For 12 crystals that contain palladium, the mean nearest-neighbour distance and density of states near the Fermi level were calculated with SCAN, using GPAW 26.7.0. The values are given in the table below.

| crystal | structure | mean nearest-neighbour distance (Å) | DOS within 0.2 eV of the Fermi level (states/eV per atom) |
|---|---|---|---|
| CuPd | CsCl type | 2.578 | 0.88 |
| PdMo3 | Cu3Au type | 2.779 | 0.75 |
| MgPd | CsCl type | 2.716 | 0.43 |
| BePd | CsCl type | 2.426 | 0.39 |
| CaPd | CsCl type | 3.026 | 0.36 |
| AlInPd | half-Heusler | 2.653 | 0.36 |
| Li2InPd | F-43m | 2.736 | 0.35 |
| Li2AlPd | F-43m | 2.610 | 0.35 |
| NiPd2PtGe4 | Pm | 2.424 | 0.30 |
| Li2PdSb | F-43m | 2.725 | 0.29 |
| Pd2PtIrGe4 | Pm | 2.447 | 0.28 |
| LaPd3 | Cu3Au type | 2.968 | 0.23 |

In this set, the density of states near the Fermi level is highest for CuPd and lowest for LaPd3, with values of 0.88 states/eV per atom and 0.23 states/eV per atom. The mean nearest-neighbour distance and the density of states near the Fermi level do not appear to be related in any clear way here. Along BePd 0.39 states/eV per atom, MgPd 0.43 states/eV per atom, CaPd 0.36 states/eV per atom, where only one element moves down its group, the density of states near the Fermi level does not follow a single direction.